Given below: density of states near the Fermi level and substitution energy of 8 point defects in crystals that contain antimony. All values were calculated with PBE+D3(BJ), using VASP.

\begin{tabular}{lrrrr}
\hline
crystal & crystal structure & defect & DOS within 0.4 eV of the Fermi level (states/eV per atom) & substitution energy (eV) \\
\hline
NbSbS4 & P3m1 & Mo-doped, cell of 24 atoms & 0.477 & 1.2 \\
VSbS4 & P-6m2 & Pb-doped, cell of 24 atoms & 0.580 & 0.7 \\
GaCuSb2Te5 & P3m1 & Bi-doped, cell of 36 atoms & 0.382 & 0.3 \\
SbAs7 & Pm & P-doped, cell of 32 atoms & 0.168 & 0.2 \\
Sb2AsS2 & C2/m & Te-doped, cell of 30 atoms & 0.111 & 0.2 \\
ZnSiSb2 & R3m & Ga-doped, cell of 28 atoms & 0.233 & -0.2 \\
SbI4 & Imma & Pb-doped, cell of 30 atoms & 0.633 & -0.5 \\
VSbSe4 & P-6m2 & Ti-doped, cell of 24 atoms & 0.522 & -1.1 \\
\hline
\end{tabular}

Of all entries, Pb-doped SbI4 has the highest density of states near the Fermi level and Te-doped Sb2AsS2 the lowest: 0.633 states/eV per atom and 0.111 states/eV per atom. Sorting by density of states near the Fermi level gives no clear order in the substitution energy.